# Shear modulus and density of crystals that contain sulfur, calculated values

The table lists the shear modulus and density of 20 crystals that contain sulfur, calculated with Stillinger-Weber in LAMMPS. Mean atomic masses are obtained from the formula and are not results of the calculations.

| crystal | shear modulus (GPa) | mean atomic mass (u) | density (g/cm³) |
|---|---|---|---|
| ZnCd2S3 (Imm2) | 33.9 | 64 | 4.6 |
| Zn2SeS (Cm) | 33.2 | 60 | 4.7 |
| Zn3CdTeS3 (P3m1) | 38.3 | 67 | 4.7 |
| Zn4TeSeS2 (Cm) | 34.7 | 67 | 4.8 |
| Zn7CdTeSe3S4 (Pm) | 35.2 | 66 | 4.9 |
| Zn2Cd9HgS12 (Cm) | 37.9 | 72 | 5.0 |
| Zn3Cd2HgS6 (P3m1) | 33.8 | 68 | 5.1 |
| Zn4TeSe2S (I-4) | 33.3 | 72 | 5.1 |
| Cd3TeS2 (I-4m2) | 30.2 | 88 | 5.3 |
| Cd4TeSeS2 (I-42m) | 31.5 | 90 | 5.4 |
| Cd4TeSeS2 (Pm) | 31.2 | 90 | 5.4 |
| Cd6Te2SeS3 (Pmm2) | 28.8 | 92 | 5.4 |
| ZnCd2HgS4 (P-4m2) | 32.1 | 77 | 5.5 |
| Cd5TeSe2S2 (I-4m2) | 30.5 | 91 | 5.5 |
| ZnCd3TeSe2S (Cm) | 30.3 | 90 | 5.5 |
| Zn3Cd3Te4SeS (P1) | 25.5 | 96 | 5.6 |
| Zn4Cd4Te7S (Cm) | 22.8 | 102 | 5.7 |
| ZnHgS2 (P-4m2) | 21.8 | 83 | 6.1 |
| CdHgSeS (Ima2) | 28.1 | 106 | 6.7 |
| Hg2SeS (Pmn2_1) | 21.3 | 128 | 8.0 |

Crystals with a higher mean atomic mass tend to have a higher density as well. Cd6Te2SeS3 departs from this trend. Its mean atomic mass is higher than that of ZnHgS2 (92 u against 83 u), yet its density is lower (5.4 g/cm³ against 6.1 g/cm³). Although the atoms of Cd6Te2SeS3 are heavier on average, its volume per atom of 28.1 Å³, compared with 22.3 Å³ for ZnHgS2, gives it the lower density. Cd4TeSeS2 (I-42m) and ZnCd2HgS4 likewise do not follow the tendency. The mean atomic mass is higher for Cd4TeSeS2 (I-42m) (90 u) than for ZnCd2HgS4 (77 u), whereas the density is lower for Cd4TeSeS2 (I-42m) (5.4 g/cm³) than for ZnCd2HgS4 (5.5 g/cm³). The mean density is 6.1 g/cm³ among the 6 crystals that contain mercury and 5.2 g/cm³ among the rest.